Listed below are the calculated effective hole mass and density of 8 crystals that contain germanium. All values come from PBE+D3(BJ) calculations carried out in SIESTA.

| crystal | hole mass (mₑ) | density (g/cm³) |
|---|---|---|
| ZnGeN2 (R-3m) | 0.620 | 7.1 |
| MgZnSiGeO6 (R3) | 2.886 | 5.0 |
| Mg2GeH2O5 (Imm2) | 5.686 | 2.7 |
| ZnGeN2 (Pna2_1) | 0.462 | 5.9 |
| LiAgGeS3 (P2_1) | 1.736 | 3.7 |
| MgGeO2 (P2_1/m) | 1.052 | 3.9 |
| Mg2SiGeO6 (R3) | 2.259 | 4.3 |
| MgGeN2 (R-3m) | 0.697 | 5.4 |

As a general tendency, the effective hole mass is smaller where the density is higher. One exception concerns MgZnSiGeO6 and LiAgGeS3. The density is higher for MgZnSiGeO6 (5.0 g/cm³) than for LiAgGeS3 (3.7 g/cm³), while the effective hole mass of MgZnSiGeO6, at 2.886 mₑ, is larger than that of LiAgGeS3, at 1.736 mₑ. The mean density is 6.1 g/cm³ for the 3 crystals that contain nitrogen and 3.9 g/cm³ for the others. Among these crystals, the density of ZnGeN2 (R-3m) is the highest, at 7.1 g/cm³. That of Mg2GeH2O5 is the lowest, at 2.7 g/cm³.

Calculations of this sort leave open whether all these crystals can be made. Some of them have so far existed only on paper.